**Calculated values of densities of states near the Fermi level across crystals that contain germanium**

Using LDA as implemented in Elk 10.4.9, we computed the densities of states near the Fermi level of 13 crystals that contain germanium. The table below summarizes these values. All structures had previously been relaxed with PBEsol, a different method from the one used for the properties. No calculation is needed for the mean atomic mass, which follows from the formula of each crystal.

```
crystal       structure  mean atomic mass (u)  DOS within 0.2 eV of the Fermi level (states/eV per atom)
GeSn        zinc blende                    96                                                       0.05
Pd2Pt2GeSn         Pmmm                   132                                                       0.27
SiGe              I-4m2                    50                                                       0.37
Hf2Ge            I4/mcm                   143                                                       0.40
Ti2W2Si3Ge         Pmm2                    78                                                       0.42
Hf2V2SiGe          P4mm                    93                                                       0.44
Mg2Ge3             C2/m                    53                                                       0.44
TaSi3Ge4          P-43m                    69                                                       0.45
ZrTaGe2            Pmm2                   104                                                       0.50
Nb2V2SiGe          P4mm                    65                                                       0.52
Ta2GeSn            P3m1                   138                                                       0.54
Ru2SiGe          Pmn2_1                    76                                                       0.70
LaNi2Ge2         I4/mmm                    80                                                       0.79
```

Sorting the crystals by mean atomic mass brings no visible order to their density of states near the Fermi level. The values of the density of states near the Fermi level span from 0.05 states/eV per atom, found for GeSn, to 0.79 states/eV per atom, found for LaNi2Ge2. The 3 crystals that contain tin have a mean density of states near the Fermi level of 0.29 states/eV per atom, while the others average 0.50 states/eV per atom.